# The shear modulus, formation energy, maximum zone-centre phonon frequency without LO shift and bulk modulus of crystals of space group F222

Calculations with PET-OMat-S in UPET 0.3.1 give the shear modulus, formation energy, maximum zone-centre phonon frequency without LO shift and bulk modulus of the 13 crystals of space group F222 listed in the table below.

| crystal | shear modulus (GPa) | formation energy (eV/atom) | max. phonon at Γ, no LO shift (cm⁻¹) | bulk modulus (GPa) |
|---|---|---|---|---|
| VMoSi2Ge2 | 109.8 | −0.259 | 393.10 | 163.24 |
| TiVGe4 | 84.3 | −0.298 | 318.71 | 121.68 |
| ScVSi4 | 87.0 | −0.352 | 443.54 | 120.88 |
| ZrWSi4 | 119.5 | −0.381 | 430.47 | 162.39 |
| HfSiGe | 84.1 | −0.443 | 317.07 | 123.66 |
| TiWSi4 | 125.4 | −0.450 | 444.51 | 179.14 |
| HfTaSi4 | 105.9 | −0.459 | 389.65 | 159.96 |
| HfTiSi4 | 91.2 | −0.484 | 383.82 | 133.89 |
| ZrTaSi4 | 109.3 | −0.493 | 398.44 | 149.57 |
| HfNbSi4 | 106.3 | −0.503 | 386.26 | 150.09 |
| ZrHfSi4 | 83.9 | −0.510 | 352.58 | 123.49 |
| TaNbSi4 | 124.5 | −0.511 | 412.45 | 176.67 |
| ZrNbSi4 | 110.6 | −0.535 | 392.13 | 142.84 |

A higher shear modulus mostly goes together with a higher bulk modulus in this table, although some crystals depart from this. Exceptions exist, and ZrNbSi4 and HfTaSi4 provide one. Although ZrNbSi4 has the higher shear modulus of the two, 110.6 GPa against 105.9 GPa, its bulk modulus of 142.84 GPa is lower than that of HfTaSi4, 159.96 GPa. Taking the 5 crystals that contain hafnium on their own, we find a mean shear modulus of 94.3 GPa. For the remaining crystals the mean is 108.8 GPa.